Calculations with AM05 in SIESTA yield the outward shift of the neighbours and maximum shift of a host atom for 7 point defects in crystals that contain sulfur. These values make up the table.

```
crystal,crystal structure,defect,mean outward shift of neighbours (Å),max. shift of a host atom (Å)
CdS,zinc blende,"S vacancy, cell of 31 atoms",-0.468,0.47
Rb2S,antifluorite,"S vacancy, cell of 23 atoms",0.065,0.06
Al3S4,Fd-3m,"Al vacancy (6-fold site), cell of 55 atoms",-0.005,0.13
SnS2,–,"Sn-on-S antisite, sheet, cell of 36 atoms",0.066,0.17
CdPbSeS,R3m,"S-on-Pb antisite, cell of 28 atoms",-0.030,0.44
Bi3SbS6,–,"S vacancy (site 3 of 6), sheet, cell of 29 atoms",-0.232,0.23
Mg4CdS5,R3m,"Mg vacancy (site 2 of 4), cell of 29 atoms",0.027,0.04
```

The outward shift of the neighbours and the maximum shift of a host atom broadly run in opposite directions. The Sn-on-S antisite in SnS2 and the Mg vacancy in Mg4CdS5 form an exception. The outward shift of the neighbours of the Sn-on-S antisite in SnS2 (0.066 Å) is larger than that of the Mg vacancy in Mg4CdS5 (0.027 Å). Even so, the maximum shift of a host atom of the Sn-on-S antisite in SnS2 (0.17 Å) is larger than that of the Mg vacancy in Mg4CdS5 (0.04 Å). Of the crystals in the table, 3 contain cadmium. Their maximum shift of a host atom averages 0.32 Å, against 0.15 Å for the others.